**On the mean nearest-neighbour distance, effective electron mass and minimum direct gap of crystals of three elements**

The following table gathers calculated mean nearest-neighbour distance, effective electron mass and minimum direct gap for 7 crystals of three elements. The calculations were performed in GPAW at the PBEsol level. The mean atomic mass is not a result of the calculations but follows directly from the chemical formula.

| crystal | structure | mean nearest-neighbour distance (Å) | mean atomic mass (u) | electron mass (mₑ) | minimum direct gap (eV) |
|---|---|---|---|---|---|
| Cd3Te2S | I-4m2 | 2.6759 | 104.08 | 0.06 | 0.52 |
| GeAsO3 | Fm-3m | 2.0396 | 39.11 | 0.25 | 0.79 |
| Sn2Sb2O7 | P2_1/c | 1.9420 | 53.90 | 1.38 | 1.93 |
| Ba3WO6 | Fm-3m | 2.2209 | 69.18 | 0.63 | 2.70 |
| BaGeO3 | P6_3mc | 2.0972 | 51.59 | 0.36 | 3.54 |
| Mg2TiO4 | I-42d | 1.8662 | 22.92 | 0.53 | 4.28 |
| RbCaBr3 | cubic perovskite | 3.0455 | 73.05 | 0.35 | 4.34 |

In most cases, the crystal with the larger mean nearest-neighbour distance of a given pair is also the one with the higher mean atomic mass. Compare GeAsO3 with Sn2Sb2O7. With 2.0396 Å against 1.9420 Å, GeAsO3 has a larger mean nearest-neighbour distance, yet its mean atomic mass of 39.11 u is lower than the 53.90 u of Sn2Sb2O7. Of the crystals in the table, RbCaBr3 has the largest mean nearest-neighbour distance, at 3.0455 Å, and Mg2TiO4 the smallest, at 1.8662 Å.